Calculations with SevenNet-l3i5 in SevenNet give the formation energy and mean nearest-neighbour distance shown here. The set holds 21 crystals of space group Cm. The mean atomic mass is not a calculated result. It follows from the formula.

```
crystal        formation energy (eV/atom)  mean nearest-neighbour distance (Å)  mean atomic mass (u)
Bi2TeC                               0.76                                2.659                139.39
Si2GeSn                              0.15                                2.480                 61.88
BiSb5As6                             0.04                                2.684                105.61
Ga2Co3Sn2                           -0.17                                2.487                 79.09
Al2GaInSb2AsP                       -0.26                                2.527                 73.49
Cu2SnS3                             -0.29                                2.324                 57.00
Cd2Cu2SeS3                          -0.32                                2.372                 65.88
Ga3InAs2P2                          -0.34                                2.430                 66.97
Pt3Te4Se2                           -0.41                                2.624                139.29
Cr5Te3S5                            -0.49                                2.448                 61.78
ZrTi3Si8                            -0.59                                2.511                 38.29
Hf3Nb4C3N4                          -1.10                                2.205                 71.37
Zn2SnO3                             -1.23                                2.039                 49.58
Zn4CdSnO6                           -1.24                                2.038                 49.05
Zn3CdO4                             -1.31                                2.029                 46.57
Mg2SnSe2O2                          -1.37                                2.127                 51.04
ScAl3N4                             -1.45                                1.915                 22.74
Zr2HfTiN4                           -1.65                                2.235                 58.10
TaBi2PO8                            -1.84                                1.895                 63.16
Mg4ZnCdO6                           -2.16                                2.008                 30.92
Al2GaInO6                           -2.31                                1.864                 33.45
```

BiSb5As6 has the largest mean nearest-neighbour distance in the table, at 2.684 Å. Al2GaInO6 has the smallest mean nearest-neighbour distance, at 1.864 Å. There is a tendency here. Crystals with a larger mean nearest-neighbour distance mostly show a higher formation energy too. One exception is ZrTi3Si8 compared with Cu2SnS3. The mean nearest-neighbour distance of ZrTi3Si8 is larger (2.511 Å against 2.324 Å). Its formation energy, -0.59 eV/atom, is still lower than the -0.29 eV/atom of Cu2SnS3.